For 11 crystals that contain germanium, the minimum direct gaps were calculated with LAK using VASP, and the results are collected in the table below. The geometries used here are not relaxed with the same method as the properties. They come from an earlier relaxation with PBEsol. Mean atomic masses are included for reference. They are fixed by the composition and do not come from the calculations.

| crystal | mean atomic mass (u) | minimum direct gap (eV) |
|---|---|---|
| VInGeC (R3m) | 63 | 0.9 |
| HfGeO4 (Cmmm) | 53 | 2.5 |
| Y2HfGeO7 (Cm) | 49 | 4.9 |
| SiGeO4 (P2) | 27 | 5.1 |
| GeS (R3m) | 52 | 0.5 |
| Si4Ge3Sn (Pm) | 56 | 0.7 |
| Ag2GeS3 (Cmc2_1) | 64 | 1.3 |
| Si3Ge5 (R3m) | 56 | 1.3 |
| Si5Ge5PbC (Cm) | 60 | 0.3 |
| Ge2SnTe2Se (Cm) | 100 | 0.3 |
| Si5Ge3 (R3m) | 45 | 1.7 |

Taken as a whole, the table suggests that a smaller minimum direct gap usually accompanies a higher mean atomic mass. One departure from the trend involves Ag2GeS3 and GeS. The mean atomic mass is 64 u for Ag2GeS3 and 52 u for GeS, whereas the minimum direct gap is 1.3 eV and 0.5 eV respectively, so the minimum direct gap of Ag2GeS3 is larger despite its higher mean atomic mass. The minimum direct gaps of HfGeO4 and GeS, at 2.5 eV and 0.5 eV, are well apart, even though their mean atomic masses are nearly equal at 53 u and 52 u. A mean minimum direct gap of 4.2 eV is found for the 3 crystals that contain oxygen, and one of 0.9 eV for those that do not.